# Volume per atom, formation energy and density for a set of crystals of space group P4mm

GPAW was used to compute the volume per atom, formation energy and density of 12 crystals of space group P4mm with PBEsol. The table collects the results. The mean atomic mass is simply worked out from the chemical formula, not from the calculations.

| crystal | mean atomic mass (u) | volume per atom (Å³) | formation energy (eV/atom) | density (g/cm³) |
|---|---|---|---|---|
| AlCuO2 | 31 | 10.49 | -1.308 | 4.85 |
| SrTi2PbO6 | 49 | 12.12 | -2.794 | 6.67 |
| ZrTiGe2O6 | 38 | 12.97 | -2.282 | 4.87 |
| ZrTi2Pb3O9 | 64 | 13.11 | -2.412 | 8.05 |
| WMoO6 | 47 | 13.93 | -2.069 | 5.60 |
| NaTi2PC | 32 | 18.63 | -0.391 | 2.88 |
| Hf2Si2PI | 95 | 18.84 | -0.723 | 8.39 |
| ZnAlPb | 100 | 21.97 | 0.229 | 7.55 |
| Mg2Tl3As3 | 111 | 22.90 | -0.029 | 8.04 |
| LiGa3Tl3Bi | 130 | 23.41 | -0.050 | 9.20 |
| Cs2LiInCl4 | 66 | 34.10 | -1.656 | 3.22 |
| NaSr2SiBr | 61 | 42.28 | -0.677 | 2.41 |

LiGa3Tl3Bi has the highest density in the table, at 9.20 g/cm³. NaSr2SiBr has the lowest, at 2.41 g/cm³. Sort the crystals by density, and the mean atomic mass mostly climbs along with it. AlCuO2 and NaSr2SiBr go against the trend. The density is 4.85 g/cm³ for AlCuO2 and 2.41 g/cm³ for NaSr2SiBr. But the mean atomic mass is 31 u for AlCuO2 and 61 u for NaSr2SiBr, so it is lower for AlCuO2. Why is NaSr2SiBr less dense than AlCuO2, when its atoms are heavier? They take up more room: 42.28 Å³ per atom against 10.49 Å³. That extra room more than makes up for the extra mass. Whether all of these crystals can be made is a separate question. These calculations do not answer it. Some of the crystals are known only on paper.